Computed longitudinal speed of sound and lattice parameter a of crystals with the cubic perovskite structure

The table below lists longitudinal speed of sound and lattice parameter a for 8 crystals with the cubic perovskite structure. These are calculated values, obtained with PET-OMat-S using UPET.

```
crystal,longitudinal speed of sound (km/s),a (Å)
TiVO3,7.8,3.8567
YTiO3,6.8,3.8946
SnPbO3,5.3,4.1272
CsBiO3,4.6,4.4210
SrCuH3,5.0,3.7626
LaTlO3,4.7,4.3027
CsMnF3,4.5,4.3967
CsHgCl3,3.0,5.3998
```

Of all the entries, TiVO3 comes out with the highest longitudinal speed of sound (7.8 km/s) and CsHgCl3 with the lowest (3.0 km/s). In most cases, a crystal whose lattice parameter a is larger has a longitudinal speed of sound that is lower. The trend does not hold everywhere. YTiO3 has a larger lattice parameter a than SrCuH3 (3.8946 Å vs. 3.7626 Å), and still its longitudinal speed of sound (6.8 km/s) is higher than that of SrCuH3 (5.0 km/s). The mean longitudinal speed of sound is 4.0 km/s for the 3 crystals that contain caesium and 5.9 km/s for all the others.